# Computed distance to the site's neighbours and change in volume per atom for point defects in crystals that contain germanium

What follows are the calculated distance to the site's neighbours and change in volume per atom of 9 point defects in crystals that contain germanium. The method was r2SCAN, and the program was VASP 6.6.1.

| crystal | crystal structure | defect | mean distance to neighbours (Å) | change in volume (%) |
|---|---|---|---|---|
| SiGe3C4 | P-43m | Bi-doped, cell of 32 atoms | 2.27 | 4.622 |
| SiGe | zinc blende | 25% Au | 2.48 | 3.357 |
| Si5Ge3 | P-43m | 5% In | 2.53 | 1.931 |
| GeSiC2 | P-4m2 | Sb-doped, cell of 32 atoms | 2.09 | 1.872 |
| TiGeO4 | Cmmm | Pd-doped, cell of 24 atoms | 1.98 | 1.615 |
| Ge2SiN4 | P2_1/m | Ga-doped, cell of 28 atoms | 1.89 | 0.957 |
| Ge | Ia-3 | Al-doped, cell of 32 atoms | 2.49 | −0.218 |
| Ni4Si3Ge | R3 | 6.25% Fe | 2.57 | −0.766 |
| Si5Ge6Sn | Pm | B-doped, cell of 24 atoms | 2.16 | −3.424 |

Bi-doped SiGe3C4 has the largest change in volume per atom in the table. The smallest belongs to B-doped Si5Ge6Sn. The distance to the site's neighbours and the change in volume per atom do not follow each other in any obvious way.